I run PBEsol calculations in the unnamed code for 10 crystals of space group Fmmm, and the table shows the resulting density and mean nearest-neighbour distance. The mean atomic mass is not a calculated result. It follows from the formula alone.

\begin{tabular}{lrrr}
\hline
crystal & mean atomic mass (u) & density (g/cm³) & mean nearest-neighbour distance (Å) \\
\hline
W3Mo2 & 148.7 & 15.881 & 2.715 \\
In3Ru2Pb & 125.6 & 9.808 & 2.748 \\
NaPdPb & 112.2 & 8.511 & 2.881 \\
BaAl2Ga2 & 66.1 & 4.910 & 2.806 \\
Ti3NbMn4 & 57.0 & 7.285 & 2.556 \\
Mn2Fe3 & 55.5 & 8.586 & 2.385 \\
TiTa2Al9 & 54.4 & 5.796 & 2.693 \\
AgSi4 & 44.0 & 4.222 & 2.405 \\
Al7Ni & 30.9 & 3.437 & 2.698 \\
MgAl3B8 & 16.0 & 3.087 & 1.950 \\
\hline
\end{tabular}

The mean nearest-neighbour distance ranges from 1.950 Å for MgAl3B8 up to 2.881 Å for NaPdPb. The mean atomic mass and the mean nearest-neighbour distance mostly go together. A higher mean atomic mass usually comes with a larger mean nearest-neighbour distance. Compare Mn2Fe3 with Al7Ni. The mean atomic mass is 55.5 u for Mn2Fe3 and 30.9 u for Al7Ni. The mean nearest-neighbour distance is 2.385 Å and 2.698 Å. So Mn2Fe3 has the higher mean atomic mass and yet the smaller mean nearest-neighbour distance.